### Crystals that contain oxygen: minimum direct gaps

For 16 crystals that contain oxygen we calculated the minimum direct gaps with PW91, running GPAW, and the results are summarised below. The crystal structures had been relaxed beforehand with PBEsol. The mean atomic mass is not a calculated result but follows from the formula.

| crystal | structure | mean atomic mass (u) | minimum direct gap (eV) |
|---|---|---|---|
| LiAsO3 | R-3c | 25.97 | 2.537 |
| Sc2AlGaO6 | R3 | 28.26 | 4.575 |
| Sc2AlInO6 | P-6m2 | 32.77 | 2.828 |
| MgZn3O4 | Cm | 35.56 | 1.370 |
| BaCaTi2O6 | Amm2 | 36.91 | 2.779 |
| KLaTi2O6 | Amm2 | 36.97 | 2.122 |
| ZnGa4CdO8 | F-43m | 41.76 | 2.082 |
| Ga2SnO4 | Ama2 | 46.02 | 3.108 |
| SrSnO3 | cubic perovskite | 50.87 | 2.255 |
| AlIn3Cd2O8 | R-3m | 51.73 | 1.248 |
| CaHfO3 | cubic perovskite | 53.31 | 3.999 |
| BaTi2PbO6 | P4mm | 53.63 | 2.150 |
| LiTa3O8 | Pmmn | 56.48 | 3.120 |
| Hf2SnO6 | P-3m1 | 63.52 | 3.178 |
| PbZrO3 | cubic perovskite | 69.28 | 2.425 |
| CaHf2PbO6 | P4/mmm | 70.03 | 3.099 |

The minimum direct gap ranges from 1.248 eV for AlIn3Cd2O8 to 4.575 eV for Sc2AlGaO6. The minimum direct gap and the mean atomic mass do not appear to be related here in any clear way. Ga2SnO4 and CaHf2PbO6 are close in minimum direct gap, 3.108 eV against 3.099 eV, but not in mean atomic mass, 46.02 u against 70.03 u.